Crystals with the bcc structure: computed lattice parameter a, density of states near the Fermi level, Fermi velocity and density

We calculate the lattice parameter a, density of states near the Fermi level, Fermi velocity and density of 9 crystals with the bcc structure with TPSS, using VASP 6.6.1, and collect the results in the table below.

\begin{tabular}{lrrrr}
\hline
crystal & a (Å) & DOS within 0.2 eV of the Fermi level (states/eV per atom) & mean Fermi velocity (×10⁵ m/s) & density (g/cm³) \\
\hline
Au & 3.274 & 0.3 & 14.12 & 18.66 \\
Sn & 3.770 & 0.6 & 14.82 & 7.36 \\
Li & 3.454 & 0.5 & 8.57 & 0.56 \\
Sr & 4.753 & 1.3 & 2.75 & 2.71 \\
Cr & 2.817 & 0.7 & 5.46 & 7.73 \\
Mo & 3.153 & 0.6 & 7.96 & 10.17 \\
Na & 4.231 & 0.5 & 10.67 & 1.01 \\
K & 5.356 & 0.8 & 8.02 & 0.85 \\
W & 3.175 & 0.4 & 8.13 & 19.09 \\
\hline
\end{tabular}

- The density is highest for W, at 19.09 g/cm³, and lowest for Li, at 0.56 g/cm³.
- The table shows a tendency for the density to decrease as the lattice parameter a increases.
- Sr departs from this tendency. Its lattice parameter a is larger than that of Li (4.753 Å against 3.454 Å), but its density is higher (2.71 g/cm³ against 0.56 g/cm³).
- Au and Cr also depart from the tendency. Au has the larger lattice parameter a of the two, at 3.274 Å against 2.817 Å, yet its density of 18.66 g/cm³ is higher than the 7.73 g/cm³ of Cr.
- Mo and W have nearly the same lattice parameter a (3.153 Å and 3.175 Å), but clearly different values of the density (10.17 g/cm³ and 19.09 g/cm³).